SevenNet-l3i5 calculations performed in SevenNet provide the maximum shift of a host atom and outward shift of the neighbours of the 18 point defects in crystals that contain tellurium collected here.

```
crystal        crystal structure                                                                    defect  max. shift of a host atom (Å)  mean outward shift of neighbours (Å)
WTe2                           –                                 W-on-Te antisite, sheet, cell of 36 atoms                          0.350                                 0.263
Fe2TeSO8F2                    C2                                 O vacancy (site 3 of 4), cell of 27 atoms                          0.304                                -0.009
Bi2Sb2Te5Se                    –               Bi vacancy (next to 1 Se and 5 Te), sheet, cell of 19 atoms                          1.859                                 0.024
Pb2TeSe                       Cm                         Te-on-Pb antisite (site 5 of 6), cell of 24 atoms                          0.188                                -0.023
Bi2Te2Se                       –                                Bi-on-Se antisite, sheet, cell of 35 atoms                          0.139                                 0.084
LaTeCl                      Pnma                                              La vacancy, cell of 23 atoms                          0.342                                 0.117
Mg3Cd3Te2S4                   Pm                                Mg vacancy (site 1 of 3), cell of 23 atoms                          0.478                                -0.071
Zn3TeSeS                    P3m1                       Zn vacancy (next to 1 S and 3 Te), cell of 23 atoms                          0.300                                -0.240
GaInTe2                     P2/m                                In vacancy (site 2 of 2), cell of 23 atoms                          0.659                                 0.047
NbWTe4                         –         Nb-on-Te antisite (next to 2 Nb and 1 W), sheet, cell of 36 atoms                          0.499                                 0.100
Zn5TeSeS3                    R3m                                 S vacancy (site 3 of 3), cell of 29 atoms                          1.271                                -0.251
GaAuGeTe4                    I-4                                       Te-on-Au antisite, cell of 35 atoms                          0.494                                 0.218
MnBi2Te4                       –                 Bi-on-Te antisite (next to 3 Mn), sheet, cell of 28 atoms                          0.189                                 0.185
NiTe2                       Pa-3                                       Ni-on-Te antisite, cell of 24 atoms                          0.304                                -0.004
ZnCdTeSe                     R3m                                              Cd vacancy, cell of 27 atoms                          0.252                                -0.242
InBi2SbTe3Se3                  –  In-on-Te antisite (next to 2 Bi, 2 In and 2 Sb), sheet, cell of 20 atoms                          0.420                                 0.040
NaSbTeSe                     R3m                                       Se-on-Sb antisite, cell of 28 atoms                          0.226                                -0.011
SnBiSbTe4                      –                                       Sb vacancy, sheet, cell of 27 atoms                          0.194                                -0.064
```

The outward shift of the neighbours shows no systematic dependence on the maximum shift of a host atom for these crystals. Although the maximum shift of a host atom of the Te-on-Pb antisite in Pb2TeSe, 0.188 Å, is almost equal to that of the Bi-on-Te antisite in MnBi2Te4, 0.189 Å, their outward shifts of the neighbours differ clearly, at -0.023 Å and 0.185 Å. The maximum shift of a host atom ranges from 0.139 Å for the Bi-on-Se antisite in Bi2Te2Se to 1.859 Å for the Bi vacancy in Bi2Sb2Te5Se.